### Calculated formation energy, lattice parameter a and lattice parameter b for crystals of space group Immm that contain nitrogen

The table below lists formation energy, lattice parameter a and lattice parameter b for 7 crystals of space group Immm that contain nitrogen, all calculated with PBE in CP2K 2026.2.

```
crystal     formation energy (eV/atom)  a (Å)  b (Å)
Y2Al3N5                        -1.1485  3.118   4.65
Hf2Nb3CN4                      -1.2612  3.170   4.45
Zr2Nb3CN4                      -1.1941  3.204   4.50
Y2Ga3N5                        -0.5991  3.213   4.73
Sc4InN5                        -1.5121  3.231   4.56
Y2Sc3N5                        -1.8555  3.298   4.71
La3Mo2N3O4                     -1.9831  4.009   4.03
```

Of all the crystals listed, La3Mo2N3O4 has the largest lattice parameter a (4.009 Å) and Y2Al3N5 the smallest (3.118 Å). Sorting by lattice parameter a mostly sorts by formation energy in reverse: crystals with a larger lattice parameter a generally show a lower formation energy. The trend breaks for Y2Ga3N5 and Hf2Nb3CN4. With 3.213 Å against 3.170 Å, the lattice parameter a of Y2Ga3N5 is larger, while its formation energy of -0.5991 eV/atom is higher than the -1.2612 eV/atom of Hf2Nb3CN4.